The bulk modulus and Poisson's ratio shown here for 15 crystals of space group Pm-3m that contain sulfur were not measured but calculated, with PET-OMAD-S as implemented in UPET. The column for the mean atomic mass was determined by the formula of each compound, not by the calculations.

```
crystal,bulk modulus (GPa),mean atomic mass (u),Poisson's ratio
Pb4TeS3,50.4,131.6,0.30
Mg4TeS3,65.3,40.1,0.23
Sr4Se3S,47.8,77.4,0.25
MgPb3S4,58.9,96.8,0.28
Sr4TeS3,46.4,71.8,0.24
Na8S3O,31.2,24.7,0.27
Na8SO3,41.4,22.0,0.26
K8Se3S,17.7,48.5,0.29
La3PbS4,94.5,94.0,0.37
Ba4SeS3,43.6,90.6,0.27
Ca4SO3,86.2,30.0,0.21
Ca4S3O,66.7,34.1,0.22
Ca4TeS3,53.3,48.0,0.23
Pb4Se3S,48.8,137.2,0.30
La4Se3S,73.8,103.1,0.39
```

Among these crystals, K8Se3S had the lowest bulk modulus (17.7 GPa) and La3PbS4 the highest (94.5 GPa). For these crystals, the bulk modulus was not a useful guide to the mean atomic mass, as the two showed no clear relation. The bulk modulus decreased steadily down the group in the series Mg4TeS3 65.3 GPa, Ca4TeS3 53.3 GPa, Sr4TeS3 46.4 GPa.